**Table of band gaps for crystals of space group Cmmm**

The table below gives the band gaps of 10 crystals of space group Cmmm, calculated with PBE0 in VASP. The structures used had previously been relaxed with r2SCAN. Mean atomic masses are taken from the formulae and do not come from the calculations.

```
crystal     band gap (eV)  mean atomic mass (u)
HfSiGeSnO8           4.59                  43.8
HfSn2Pb3O9           4.54                  78.8
Zr2HfPb3O9           4.22                  75.1
SiGeSn2O8            4.16                  38.8
La4PtO8              4.11                  67.6
La4PdO8              3.50                  60.8
La4NiO8              2.81                  57.1
YSc2InN4             2.54                  43.7
YSc2GaN4             2.26                  38.1
YSc2AlN4             1.96                  32.7
```

The band gap ranges from 1.96 eV for YSc2AlN4 to 4.59 eV for HfSiGeSnO8. The mean atomic masses and band gaps broadly rise together: crystals with a higher mean atomic mass mostly show a larger band gap. La4PtO8 is an exception: its mean atomic mass is higher than that of HfSiGeSnO8 (67.6 u against 43.8 u), yet its band gap is smaller (4.11 eV against 4.59 eV). The comparison of La4NiO8 with SiGeSn2O8 gives a further exception. The mean atomic mass is 57.1 u for La4NiO8 and 38.8 u for SiGeSn2O8, so La4NiO8 has the higher mean atomic mass, yet its band gap of 2.81 eV is smaller than the value of 4.16 eV for SiGeSn2O8.